Density, formation energy and mean nearest-neighbour distance for a set of crystals that contain nitrogen

Here we consider 12 crystals that contain nitrogen and report their density, formation energy and mean nearest-neighbour distance, which were calculated at the rev-vdW-DF2 level with VASP 6.6.1.

```
crystal	density (g/cm³)	formation energy (eV/atom)	mean nearest-neighbour distance (Å)
AlB7N8 (Pmm2)	2.4	-1.0874	1.48
ScB2N3 (Amm2)	3.2	-0.9900	1.55
ScBN2 (P-62m)	3.3	-0.9495	1.63
Mg2SiSnN4 (I-4)	4.2	-0.8808	1.89
Al2B4SbN5 (Amm2)	3.2	-0.4363	1.60
Ge2BrN (Pmn2_1)	5.1	-0.1900	2.18
AlGaSbN (R3m)	5.2	-0.1592	2.12
Al2B4P3N3 (P3m1)	2.7	-0.0226	1.84
NaBiHN (R3m)	6.5	0.1475	2.41
Ga2B2SbN3 (Pmm2)	4.5	0.2086	1.75
Cu2NCl (P-6m2)	4.6	0.4197	2.03
In2B2AsN3 (P-6m2)	5.7	0.6110	1.87
```

- The largest mean nearest-neighbour distance in the table belongs to NaBiHN (2.41 Å), and the smallest to AlB7N8 (1.48 Å).
- In most cases, a crystal with a higher density than another also has a larger mean nearest-neighbour distance.
- Among the departures from this tendency is ScBN2. Its density of 3.3 g/cm³ exceeds the 2.7 g/cm³ of Al2B4P3N3, whereas its mean nearest-neighbour distance (1.63 Å) is smaller than the 1.84 Å found for Al2B4P3N3.